# Maximum zone-centre phonon frequency without LO shift and basal-plane Drude plasma energy of crystals of space group P-3m1

For 9 crystals of space group P-3m1, the table gives the maximum zone-centre phonon frequency without LO shift and basal-plane Drude plasma energy as calculated with r2SCAN using the unnamed plane-wave code.

| crystal | max. phonon at Γ, no LO shift (cm⁻¹) | basal-plane Drude plasma energy (eV) |
|---|---|---|
| RhRu | 270.0 | 8.09 |
| ZrHf2CN2 | 619.3 | 7.52 |
| NiAgSn2 | 206.0 | 7.14 |
| Zr2HfCN2 | 596.2 | 6.79 |
| Al3Cu2 | 360.1 | 6.38 |
| HfTa2C3 | 656.3 | 6.33 |
| Zr2TaC2N | 635.7 | 6.13 |
| Hf2TaC3 | 661.8 | 5.38 |
| VWC2 | 691.3 | 5.04 |

The highest maximum zone-centre phonon frequency without LO shift is found for VWC2 and the lowest for NiAgSn2, with 691.3 cm⁻¹ and 206.0 cm⁻¹. The basal-plane Drude plasma energy mostly falls as the maximum zone-centre phonon frequency without LO shift rises across the table. ZrHf2CN2 runs against this: its maximum zone-centre phonon frequency without LO shift is higher than that of Al3Cu2 (619.3 cm⁻¹ against 360.1 cm⁻¹), yet its basal-plane Drude plasma energy is higher (7.52 eV against 6.38 eV).